## Summary of estimated Vickers hardness, mean nearest-neighbour distance, transverse speed of sound and density for crystals of space group Amm2

Calculated values of estimated Vickers hardness, mean nearest-neighbour distance, transverse speed of sound and density are given below for 12 crystals of space group Amm2. All calculations used PBEsol and were run in VASP 6.6.1.

| crystal | estimated Vickers hardness (GPa) | mean nearest-neighbour distance (Å) | transverse speed of sound (km/s) | density (g/cm³) |
|---|---|---|---|---|
| GaIn3Sb4 | 3.2 | 2.7405 | 1.950 | 5.65 |
| AlGaIn2Sb4 | 3.5 | 2.7097 | 2.078 | 5.32 |
| GaIn3Sb2P2 | 4.0 | 2.5617 | 2.241 | 5.27 |
| Al3GaSb4 | 4.4 | 2.6608 | 2.544 | 4.54 |
| Al2In2SbAs2P | 4.6 | 2.5041 | 2.560 | 4.64 |
| Al3GaSb2As2 | 5.1 | 2.5301 | 2.782 | 4.36 |
| Ga2In2AsP3 | 5.8 | 2.4298 | 2.832 | 4.79 |
| Al3InAs3P | 5.6 | 2.4335 | 3.045 | 3.99 |
| Al4P3N | 7.5 | 2.1440 | 4.413 | 2.55 |
| Si7C | 9.4 | 2.1381 | 4.982 | 2.50 |
| B4SbP3 | 19.6 | 1.9865 | 5.630 | 4.10 |
| AlGaB2N4 | 27.1 | 1.6925 | 6.377 | 4.41 |

The transverse speed of sound ranges from 1.950 km/s for GaIn3Sb4 to 6.377 km/s for AlGaB2N4. Crystals whose estimated Vickers hardness is higher mostly show a higher transverse speed of sound as well. Compare Ga2In2AsP3 with Al3InAs3P: estimated Vickers hardness 5.8 GPa against 5.6 GPa, transverse speed of sound 2.832 km/s against 3.045 km/s. Here the higher estimated Vickers hardness comes with a lower transverse speed of sound, contrary to the tendency. Averaged over the 6 crystals that contain indium, the transverse speed of sound is 2.451 km/s. For the others the mean is 4.455 km/s.